## Maximum atomic spin moment, density of states near the Fermi level and degree of spin polarisation near the Fermi level of crystals that contain oxygen

The maximum atomic spin moment, density of states near the Fermi level and degree of spin polarisation near the Fermi level of 6 crystals that contain oxygen, calculated at the PW91 level with GPAW 26.7.0, are listed in the table. Structural relaxation was performed separately, using PBEsol, before the properties were computed. Mean atomic masses were obtained from the formulae rather than from the calculations.

```
crystal           structure  max. spin moment of an atom (μB)  DOS within 0.2 eV of the Fermi level (states/eV per atom)  mean atomic mass (u)  degree of spin polarisation (%)
VMnB2O6                 R-3                             4.016                                                        0.4                    22                            100.0
NaTiO2                 R-3m                             0.427                                                        0.6                    26                             57.8
NbMn2FeO6                R3                             3.946                                                        0.4                    35                             78.5
BiFeO3     cubic perovskite                             2.383                                                        0.5                    63                             63.7
Fe3NiO6                  R3                             1.352                                                        0.9                    32                             35.0
MnMoB2O6                R-3                             4.229                                                        0.4                    27                            100.0
```

Crystals with a higher degree of spin polarisation near the Fermi level tend to show a lower density of states near the Fermi level.